Effective electron mass and band gap of crystals that contain aluminium

The table lists effective electron mass and band gap for 9 crystals that contain aluminium, calculated with LDA in CP2K. Atomic positions and cells were first relaxed with PBE. The atomic mass column is taken from the chemical formula alone.

```
crystal	electron mass (mₑ)	mean atomic mass (u)	band gap (eV)
Al3InB2N6 (P3m1)	0.533	25.12	1.076
Sc2AlInN4 (P2/m)	0.502	35.97	1.333
Sc3AlInN5 (R3m)	0.458	34.67	0.796
RbAlSiO4 (P6_3)	0.456	29.22	4.248
YScAl2O6 (P-3m1)	0.421	28.38	3.723
Y4AlInN6 (Pmmn)	0.312	48.46	0.799
ScAlIn2O6 (Cm)	0.292	39.76	2.040
Sc2AlIn2BN6 (Cm)	0.243	36.78	1.301
AlIn3Cd2O8 (R-3m)	0.164	51.73	0.895
```

Al3InB2N6 has the largest effective electron mass in the table, 0.533 mₑ, and AlIn3Cd2O8 the smallest, 0.164 mₑ. Crystals with a higher mean atomic mass mostly have a smaller effective electron mass. Compare Sc2AlInN4 and YScAl2O6: the mean atomic mass is higher for Sc2AlInN4 (35.97 u, against 28.38 u), but the effective electron mass is larger (0.502 mₑ, against 0.421 mₑ).